On the Fermi velocities of crystals of three elements

The table lists Fermi velocities for 9 crystals of three elements, calculated with r2SCAN in GPAW 26.7.0. Relaxation of the structures was done earlier with PBEsol. The mean atomic mass is taken from the formula rather than computed.

```
crystal  structure  mean Fermi velocity (×10⁵ m/s)  mean atomic mass (u)
AlAuTe2       P3m1                           3.177                 119.8
TaNbMo2    Heusler                           8.265                 116.4
Ag2SeS        R-3m                           7.189                  81.7
CuAuO2        R-3m                           3.476                  73.1
MnFeNi        P3m1                           3.027                  56.5
MnFe2Co       P3m1                           2.861                  56.4
TiNbSi2       R-3m                           3.842                  49.2
SrFeO2      P4/mmm                           3.718                  43.9
CaAlSi       P-6m2                           7.098                  31.7
```

Of all entries, TaNbMo2 has the highest Fermi velocity, at 8.265 ×10⁵ m/s, and MnFe2Co the lowest, at 2.861 ×10⁵ m/s. Across these crystals, the Fermi velocity says little about the mean atomic mass. Mean Fermi velocity: 3.202 ×10⁵ m/s for the 3 crystals that contain iron, 5.508 ×10⁵ m/s for the others.